Formation energy and mean nearest-neighbour distance of crystals that contain strontium

The formation energy and mean nearest-neighbour distance shown below were not measured but calculated, with PBEsol in the unnamed plane-wave code, for 13 crystals that contain strontium.

| crystal | structure | formation energy (eV/atom) | mean nearest-neighbour distance (Å) |
|---|---|---|---|
| Sr2MnGaO5F | Pmmm | −2.4741 | 2.0457 |
| Sr2VGeO6 | P-3m1 | −2.3917 | 2.0754 |
| Sr3ZrRhO7 | I4mm | −2.5544 | 2.1317 |
| BaSrZrTiO6 | P4_2/m | −3.2955 | 2.1321 |
| BaSrZrTiO6 | P4/nmm | −3.2971 | 2.1420 |
| Sr2CaHf3O9 | P4/mmm | −3.3359 | 2.2126 |
| Sr2Zn3As2O2 | I4/mmm | −1.3376 | 2.3811 |
| Sr2CaF6 | Immm | −3.9465 | 2.3993 |
| SrNiS3 | P6_3/mmc | −0.9163 | 2.4357 |
| SrSnS3 | Pnma | −1.1803 | 2.6303 |
| K5Sr2Sb3 | I4/mmm | −0.6093 | 3.5082 |
| SrCa7 | P-6m2 | 0.0110 | 3.8672 |
| SrCa | CsCl type | 0.0231 | 3.8931 |

- The formation energy and the mean nearest-neighbour distance generally go up together here: where the formation energy is higher, the mean nearest-neighbour distance is usually larger too.
- Not every pair follows the trend, however. Sr2VGeO6 has a higher formation energy than Sr2CaF6, with −2.3917 eV/atom compared with −3.9465 eV/atom, but its mean nearest-neighbour distance of 2.0754 Å is smaller than the 2.3993 Å of Sr2CaF6.
- Reading down the column, we find that the mean nearest-neighbour distance is largest for SrCa, at 3.8931 Å, and smallest for Sr2MnGaO5F, at 2.0457 Å.

These results do not tell us whether all of the crystals can really be made. Some of them have so far appeared only in calculations.